## Survey of crystals of space group Imm2: effective electron mass and band gap

Calculations with LDA in FLEUR give the effective electron mass and band gap of the 6 crystals of space group Imm2 listed below. All calculations start from structures that had been relaxed with PBE. The mean atomic mass is not a calculated result. It follows directly from the formula.

```
crystal    mean atomic mass (u)  electron mass (mₑ)  band gap (eV)
LaScAl2O6                 33.38                1.67            3.6
ScAlInN3                  38.13                0.52            1.8
LaLuAl2O6                 46.38                0.95            4.4
LaAl2BiO6                 49.78                0.36            2.8
MgZnPbS3                  65.51                0.32            0.6
MgCd2Se2S                 73.19                0.11            0.9
```

The largest band gap belongs to LaLuAl2O6 (4.4 eV), the smallest band gap to MgZnPbS3 (0.6 eV). There is a tendency for the band gap to be larger in crystals whose effective electron mass is larger.

LaScAl2O6 and LaLuAl2O6 go against the tendency. With 1.67 mₑ against 0.95 mₑ, the effective electron mass of LaScAl2O6 is larger, while its band gap, 3.6 eV, is smaller than that of LaLuAl2O6, 4.4 eV. Averaged over the 3 crystals that contain lanthanum, the band gap is 3.6 eV. For the remaining crystals it is 1.1 eV.